Calculated values of elastic constant C13 and mean nearest-neighbour distance: crystals of space group R-3m

This entry collects elastic constant C13 and mean nearest-neighbour distance for 10 crystals of space group R-3m. The values come from PET-OMat-S calculations carried out in UPET.

| crystal | C13 (GPa) | mean nearest-neighbour distance (Å) |
|---|---|---|
| EuPbTe2 | 29 | 3.29 |
| SnPbTe2 | 32 | 3.23 |
| Li2ZnAg4Pb | 38 | 2.73 |
| Hf5Al2C3 | 74 | 2.41 |
| Li3PdOs3O8 | 75 | 2.11 |
| Co2Ni4Pd | 87 | 2.47 |
| CoNi2RuSi8 | 125 | 2.35 |
| Ta2Nb2WSi5 | 139 | 2.56 |
| TaVC2 | 176 | 2.15 |
| W2SiC | 222 | 2.27 |

There is a broad tendency for the elastic constant C13 to fall as the mean nearest-neighbour distance rises, with some exceptions. Compare Ta2Nb2WSi5 and Li3PdOs3O8: the mean nearest-neighbour distance is larger for Ta2Nb2WSi5 (2.56 Å as opposed to 2.11 Å), yet the elastic constant C13 of Ta2Nb2WSi5 is higher, at 139 GPa against 75 GPa. With nearly identical mean nearest-neighbour distance (2.11 Å for Li3PdOs3O8, 2.15 Å for TaVC2), the two crystals still show a clear difference in elastic constant C13: 75 GPa and 176 GPa respectively. In terms of mean nearest-neighbour distance, EuPbTe2 comes top with 3.29 Å and Li3PdOs3O8 bottom with 2.11 Å. Calculations of this kind do not show whether all of these crystals can be made, and some exist only on paper.